### Table of Young's modulus, elastic constant C33, formation energy and elastic constant C13 for crystals that contain tungsten

This table contains 10 crystals that contain tungsten. Their Young's modulus, elastic constant C33, formation energy and elastic constant C13 were computed with PBEsol in VASP 6.6.1.

| crystal | structure | Young's modulus (GPa) | C33 (GPa) | formation energy (eV/atom) | C13 (GPa) |
|---|---|---|---|---|---|
| Al5W | P6_322 | 246.50 | 297 | −0.1635 | 63.3 |
| TiAl6W | P4/mmm | 234.69 | 277 | −0.2846 | 56.3 |
| WS3 | P6/mmm | 106.05 | 217 | −0.0611 | 22.1 |
| TiCr2WC2 | P4mm | 425.65 | 528 | −0.3417 | 151.2 |
| TiRu6W | P4/mmm | 377.37 | 430 | −0.1006 | 238.7 |
| LiWO3 | R-3c | 229.01 | 258 | −2.1997 | 118.2 |
| TiTaWC3 | I4mm | 534.50 | 701 | −0.5447 | 123.5 |
| WSe3 | P6/mmm | 80.19 | 163 | 0.2020 | 18.6 |
| TaWGe4 | P4/mmm | 331.01 | 375 | −0.1537 | 91.9 |
| WPbO4 | I4_1/a | 67.74 | 95 | −1.9469 | 52.8 |

The highest elastic constant C13 in the table is found for TiRu6W (238.7 GPa), the lowest for WSe3 (18.6 GPa). In most cases, the elastic constant C13 is higher where the Young's modulus is higher.

One departure is seen for Al5W, whose Young's modulus of 246.50 GPa is higher than the 229.01 GPa of LiWO3, while its elastic constant C13 of 63.3 GPa is lower than the 118.2 GPa of LiWO3. Averaged over the 4 crystals that contain titanium, the elastic constant C13 is 142.4 GPa, compared with 61.1 GPa for the rest of the table.